We calculated the density and volume per atom of 17 crystals of space group P6_3/mmc. The method was revPBE. The program was the unnamed code. The results are collected in the table below.

```
crystal,density (g/cm³),volume per atom (Å³)
Cs,1.71,129.1
Sr,2.52,57.8
Ca,1.51,44.1
Na,0.97,39.4
In,6.70,28.4
Sb,7.25,27.9
Sc,2.93,25.5
Zr,6.35,23.9
As,6.36,19.6
Ta,15.79,19.0
Nb,8.15,18.9
Al,2.67,16.8
W,18.33,16.7
Zn,6.91,15.7
Pd,11.25,15.7
Rh,11.97,14.3
Ru,12.01,14.0
```

Now compare the volume per atom with the density. Crystals with a larger volume per atom mostly have a lower density. This is a tendency, not a strict rule. Not every crystal follows this trend. Compare Sb with Al. Sb has the larger volume per atom of the two, 27.9 Å³ against 16.8 Å³. Yet its density is higher, 7.25 g/cm³ against 2.67 g/cm³. Compare Sb with Al. The crystal Sb has more room per atom. Yet Sb is denser. This is because its atoms are heavier on average, at 122 u compared with 27 u. Since density is mean atomic mass divided by volume per atom, this fully explains the result. Ta and Zn give a further exception. Look first at the volume per atom. Ta has 19.0 Å³, and Zn has 15.7 Å³. Now look at the density. Ta has 15.79 g/cm³, and Zn has 6.91 g/cm³. So the density of Ta is higher, even though its volume per atom is larger. Density depends on two things. One is the mean atomic mass. The other is the volume per atom. For Ta, the volume per atom is larger than for Zn. But the mean atomic mass is also larger, 181 u against 65 u. That larger mass is why Ta is the denser crystal. Compare Al and W. Their volume per atom is almost the same, 16.8 Å³ and 16.7 Å³. Their density is clearly different, 2.67 g/cm³ and 18.33 g/cm³.